# Densities of states near the Fermi level of crystals of space group P3m1 that contain nitrogen

Below are 10 crystals of space group P3m1 that contain nitrogen. Their densities of states near the Fermi level come from calculations with PBEsol in SIESTA. Before these calculations, the structures had been relaxed with a different method, r2SCAN. We did not calculate the mean atomic mass. It comes directly from the formula of each crystal.

```
crystal	DOS within 0.2 eV of the Fermi level (states/eV per atom)	mean atomic mass (u)
AlB3As3N	0.142	37.27
Ga3BP2N2	0.085	38.74
AlBSbN	0.100	43.39
Ga2InAsN2	0.099	59.53
ZrHfTiN3	0.345	59.93
VWCN	0.552	65.20
ZrHfNbN3	0.356	67.44
TaNbN2	0.247	75.47
NbWCN	0.452	75.69
TaWCN	0.385	97.70
```

Crystals with a higher density of states near the Fermi level mostly have a higher mean atomic mass as well. This is a trend, not a strict rule. AlB3As3N and Ga2InAsN2 go against this trend. The density of states near the Fermi level of AlB3As3N is higher (0.142 states/eV per atom against 0.099 states/eV per atom). But its mean atomic mass is lower (37.27 u against 59.53 u). VWCN and TaNbN2 are also an exception. VWCN has the higher density of states near the Fermi level (0.552 states/eV per atom against 0.247 states/eV per atom), but its mean atomic mass is lower (65.20 u against 75.47 u). VWCN has the highest density of states near the Fermi level in the table, at 0.552 states/eV per atom. Ga3BP2N2 has the lowest density of states near the Fermi level, at 0.085 states/eV per atom. We can follow one element down its group: VWCN 0.552 states/eV per atom, NbWCN 0.452 states/eV per atom, TaWCN 0.385 states/eV per atom. The density of states near the Fermi level drops from each crystal to the next.